For 9 crystals of space group Pmm2, formation energy, density and density of states near the Fermi level were calculated with PBE, using GPAW.

| crystal | formation energy (eV/atom) | density (g/cm³) | DOS within 0.2 eV of the Fermi level (states/eV per atom) |
|---|---|---|---|
| Hf2SN | -1.3065 | 11.304 | 0.490 |
| Ta3NbN4 | -1.1440 | 13.152 | 0.044 |
| TaNbCN | -0.7238 | 11.102 | 0.555 |
| Cd3Pt3Sn2 | -0.1730 | 11.238 | 0.365 |
| Nb3V3GeSn | -0.1607 | 7.917 | 1.346 |
| VWB2 | -0.1365 | 9.836 | 0.586 |
| CuAg5Sn2 | 0.0114 | 9.357 | 0.289 |
| VWGe2 | 0.0427 | 10.329 | 0.743 |
| Co2NiPd | 0.0640 | 9.636 | 1.041 |

Where the density is higher, the formation energy is usually lower. An exception: VWGe2 has a higher density than Nb3V3GeSn (10.329 g/cm³ against 7.917 g/cm³), while its formation energy is higher (0.0427 eV/atom against -0.1607 eV/atom). The formation energy is highest for Co2NiPd, at 0.0640 eV/atom, and lowest for Hf2SN, at -1.3065 eV/atom. For Hf2SN and TaNbCN the density is close, 11.304 g/cm³ and 11.102 g/cm³, while the formation energy is clearly apart, -1.3065 eV/atom and -0.7238 eV/atom. The 3 crystals that contain nitrogen have a mean formation energy of -1.0581 eV/atom, the others one of -0.0587 eV/atom.

PBE usually gives volumes slightly larger than measured, and so densities slightly too low.